Calculated mean nearest-neighbour distance and density of states near the Fermi level for crystals that contain gallium

We calculated the mean nearest-neighbour distance and density of states near the Fermi level of 15 crystals that contain gallium with PBEsol, using the unnamed code. The results are listed below. No calculation is needed for the mean atomic mass, since the formula determines it.

| crystal | mean nearest-neighbour distance (Å) | mean atomic mass (u) | DOS within 0.2 eV of the Fermi level (states/eV per atom) |
|---|---|---|---|
| Y4GaAgHg2 (R-3m) | 3.11 | 116.8 | 0.987 |
| GaIn3Te4 (P-1) | 3.01 | 115.6 | 0.431 |
| Ga3W2 (P4/m) | 2.55 | 115.4 | 0.480 |
| Ga2TlCuTe4 (I-42m) | 2.65 | 114.7 | 0.546 |
| HfGaNi (P-62m) | 2.54 | 102.3 | 0.317 |
| GaTe (rock salt) | 2.90 | 98.7 | 0.383 |
| GaAlSb2 (C222) | 2.81 | 85.1 | 0.368 |
| GaCuAg (P3m1) | 2.60 | 80.4 | 0.303 |
| Ga3BiP2 (P3m1) | 2.41 | 80.0 | 0.166 |
| AlGaNi2Cu2Ru2 (P4mm) | 2.48 | 67.9 | 1.012 |
| GaCo3Ge2 (P6/mmm) | 2.39 | 65.3 | 0.835 |
| MnGaFeAs (P2_1) | 2.35 | 63.9 | 0.661 |
| VGa2 (P6/mmm) | 2.54 | 63.5 | 0.721 |
| GaIn2As2P5 (R3m) | 2.41 | 60.4 | 0.114 |
| GaFe2Co (F-43m) | 2.44 | 60.1 | 0.785 |

Of all entries, Y4GaAgHg2 has the largest mean nearest-neighbour distance (3.11 Å) and MnGaFeAs the smallest mean nearest-neighbour distance (2.35 Å). There is a tendency for the mean nearest-neighbour distance to be larger when the mean atomic mass is higher. Ga3BiP2 and VGa2 run counter to this tendency. The mean atomic mass of Ga3BiP2 (80.0 u) exceeds that of VGa2 (63.5 u), whereas the mean nearest-neighbour distance of Ga3BiP2 (2.41 Å) is smaller than that of VGa2 (2.54 Å). Likewise, the mean nearest-neighbour distance of Ga3W2 is smaller than that of GaTe (2.55 Å against 2.90 Å), even though Ga3W2 has the higher mean atomic mass, 115.4 u against 98.7 u.